**Computed distance to the site's neighbours and change in volume per atom of point defects in crystals that contain lead**

The following table reports calculated values of the distance to the site's neighbours and change in volume per atom for 13 point defects in crystals that contain lead, obtained at the PBEsol level in Quantum ESPRESSO.

\begin{tabular}{lrrrr}
\hline
crystal & crystal structure & defect & mean distance to neighbours (Å) & change in volume (\%) \\
\hline
Zr3Hf2Pb & P-6m2 & 8.33\% Ti & 3.145 & -0.9 \\
PbTe & rock salt & 12.5\% Sb & 3.139 & -1.0 \\
Pb4Se3S & P4/mmm & 25\% Au & 2.975 & -4.8 \\
SnPb2TeSe2 & C2/m & Sb-doped, cell of 30 atoms & 2.954 & 0.8 \\
Pb2TeS & R-3m & P-doped, cell of 28 atoms & 2.897 & -1.1 \\
CdPb4Se5 & I4/mmm & 12.5\% Al & 2.851 & -3.6 \\
Si3Pb & R3m & 4.76\% As & 2.613 & 0.6 \\
ZrTi2Pb3O9 & Pmm2 & Sb-doped, cell of 30 atoms & 2.547 & -1.2 \\
PbF2 & Immm & 6.25\% O, +1.6\% biaxial strain in the (110) plane & 2.468 & -1.0 \\
SiGePbC & P3m1 & 12.5\% As, −2.4\% biaxial strain in the (0001) plane & 2.441 & 0.8 \\
WPb2O5 & C2/m & 12.5\% Sb & 2.322 & -1.9 \\
MgGePb2N4 & I-4 & In-doped, cell of 32 atoms & 2.153 & 1.8 \\
GaPbBO4 & Pnma & Ge-doped, cell of 28 atoms & 1.920 & -3.2 \\
\hline
\end{tabular}

The largest distance to the site's neighbours in the set belongs to Zr3Hf2Pb with 8.33% Ti (3.145 Å), and the smallest to Ge-doped GaPbBO4 (1.920 Å). The changes in volume per atom do not follow the distances to the site's neighbours in any recognisable way across these crystals.